Calculated band gap and electron affinity of films with (001) faces

Calculated values of band gap and electron affinity are given for 11 films with (001) faces. All calculations were carried out in VASP 6.6.1 at the PBE level.

```
crystal      crystal structure                    film  band gap (eV)  electron affinity (eV)
KF(001)              rock salt                  13.5 Å          5.159                    0.80
KI(001)                      –  11 Å, K at the surface          3.911                    1.79
SrI2(001)                 Pnma                  12.8 Å          3.303                    3.48
PbSeO3(001)             P2_1/m                  19.2 Å          3.076                    2.67
ZrTiO4(001)               P2/c                   7.7 Å          2.445                    3.75
Sn(001)                diamond         5.0 Å, H-capped          1.558                    3.89
NaMnF4(001)             P2_1/c                   8.4 Å          1.553                    5.15
AlGaS3(001)               C2/m                  20.6 Å          1.357                    5.14
Si(001)                   Cmcm         6.4 Å, H-capped          0.743                    3.81
GeO2(001)               rutile                   7.3 Å          0.465                    6.60
CoSe2(001)                Pa-3                   5.8 Å          0.334                    4.56
```

The band gap ranges from 0.334 eV for CoSe2(001) to 5.159 eV for KF(001). For most crystals in the table, a larger electron affinity is accompanied by a smaller band gap. One deviation is found for NaMnF4(001) and Si(001). The electron affinity is 5.15 eV for NaMnF4(001) and 3.81 eV for Si(001), while the band gap is 1.553 eV and 0.743 eV, so the band gap of NaMnF4(001) is larger despite its larger electron affinity.